## Crystals of space group P2/c that contain oxygen and their lattice parameter a and lattice parameter b

For this table we took 7 crystals of space group P2/c that contain oxygen and ran PET-OMat-S+D3(BJ) calculations in UPET to get their lattice parameter a and lattice parameter b. The mean atomic mass was simply worked out from each formula and was not part of the calculated results.

<table>
<tr><th>crystal</th><th>a (Å)</th><th>mean atomic mass (u)</th><th>b (Å)</th></tr>
<tr><td>ZrTiO4</td><td>5.5057</td><td>34</td><td>5.52</td></tr>
<tr><td>NbInO4</td><td>4.8927</td><td>45</td><td>5.86</td></tr>
<tr><td>MgWO4</td><td>4.6992</td><td>45</td><td>5.70</td></tr>
<tr><td>ZrHfO4</td><td>5.6651</td><td>56</td><td>5.67</td></tr>
<tr><td>YTaO4</td><td>5.1169</td><td>56</td><td>5.48</td></tr>
<tr><td>HfSnO4</td><td>4.8340</td><td>60</td><td>5.78</td></tr>
<tr><td>Hg2SO4</td><td>6.3277</td><td>71</td><td>4.52</td></tr>
</table>

For lattice parameter a, the range ran from 4.6992 Å for MgWO4 up to 6.3277 Å for Hg2SO4. We saw lattice parameter a run against lattice parameter b in the main, so that a larger lattice parameter b usually went with a smaller lattice parameter a. Take NbInO4 and MgWO4. NbInO4 had a larger lattice parameter b (5.86 Å vs. 5.70 Å) but a larger lattice parameter a (4.8927 Å vs. 4.6992 Å), which went against the trend. The lattice parameter b alone did not settle the lattice parameter a. MgWO4 at 5.70 Å and ZrHfO4 at 5.67 Å were close in lattice parameter b, yet their lattice parameters a were 4.6992 Å and 5.6651 Å.